Longitudinal speed of sound, mean nearest-neighbour distance and elastic constant C44 of selected crystals of three elements

Using GPAW 26.7.0 at the PBEsol level, the longitudinal speed of sound, mean nearest-neighbour distance and elastic constant C44 were obtained for 16 crystals of three elements. They are listed below.

```
crystal	structure	longitudinal speed of sound (km/s)	mean nearest-neighbour distance (Å)	C44 (GPa)
AlNiRu	P3m1	6.4	2.5053	82.3
ZrHf3N4	Pm-3m	6.5	2.2579	123.0
KAl2Ga	F-43m	3.9	3.0240	4.0
CsSnCl3	cubic perovskite	3.4	2.9750	5.7
NbFeSb	half-Heusler	5.9	2.5491	73.0
ZrIrSi3	I4mm	5.2	2.4303	31.3
ZrPtSn	half-Heusler	4.8	2.7412	76.0
NbMoGe4	P4/mmm	6.3	2.7057	165.1
VBS4	I-4	3.8	1.9652	9.1
KLi2Sb	Heusler	3.9	3.0843	13.6
Al4Sb3P	P-43m	5.1	2.5152	40.9
Al2RhRu	Heusler	6.8	2.5784	123.7
Sr3BiAs	Pm-3m	3.5	3.1404	12.9
LuZnSn	half-Heusler	3.4	2.7802	22.0
Al2NiRh	P4/mmm	6.5	2.5192	120.6
AlInP2	P-4m2	5.9	2.4205	49.9
```

The extremes of elastic constant C44 are NbMoGe4 with 165.1 GPa and KAl2Ga with 4.0 GPa. Where the elastic constant C44 is higher, the longitudinal speed of sound is mostly higher too. LuZnSn and KAl2Ga go against this: LuZnSn has the higher elastic constant C44 (22.0 GPa against 4.0 GPa), yet its longitudinal speed of sound is lower (3.4 km/s against 3.9 km/s).